Using VASP 6.6.1 at the PBE level, we calculated the mean nearest-neighbour distance and minimum direct gap of 13 crystals of three elements. The values are listed below. The mean atomic mass is not a result of the calculations. It follows directly from the chemical formula.

| crystal | mean atomic mass (u) | mean nearest-neighbour distance (Å) | minimum direct gap (eV) |
|---|---|---|---|
| HfSi3O8 (P-4) | 32.56 | 1.65 | 4.90 |
| GeSnO4 (I-4m2) | 42.56 | 1.95 | 1.54 |
| GaAlAs2 (C2) | 61.64 | 2.48 | 0.90 |
| ZrHf3S8 (Immm) | 73.60 | 2.51 | 0.42 |
| Cs3ICl2 (P-6m2) | 99.42 | 3.62 | 3.69 |
| Zn2HgTe3 (Imm2) | 119.02 | 2.71 | 0.29 |
| Zn7Se5S2 (R3m) | 65.47 | 2.43 | 1.19 |
| Ga3In2N5 (R-3m) | 50.88 | 2.20 | 0.70 |
| Sn5Se2S3 (Imm2) | 84.77 | 2.82 | 0.38 |
| Mg7SiN6 (Ibam) | 20.16 | 1.99 | 1.73 |
| LiInS2 (P3m1) | 46.47 | 2.43 | 0.65 |
| Al3Ga4P7 (R3m) | 41.19 | 2.38 | 1.73 |
| InBiO3 (Pnma) | 74.36 | 2.21 | 2.45 |

As the mean nearest-neighbour distance becomes larger, the mean atomic mass mostly becomes higher too, with some exceptions. The trend does not hold everywhere. Compare GaAlAs2 and InBiO3, with a mean nearest-neighbour distance of 2.48 Å and 2.21 Å respectively. Although GaAlAs2 has the larger mean nearest-neighbour distance, its mean atomic mass of 61.64 u is lower than the 74.36 u found for InBiO3. Al3Ga4P7 and Ga3In2N5 also go against the trend. The mean nearest-neighbour distance of Al3Ga4P7 is larger than that of Ga3In2N5 (2.38 Å and 2.20 Å respectively), but the mean atomic mass of Al3Ga4P7, at 41.19 u, is lower than the 50.88 u found for Ga3In2N5. The mean nearest-neighbour distance ranges from 1.65 Å for HfSi3O8 to 3.62 Å for Cs3ICl2.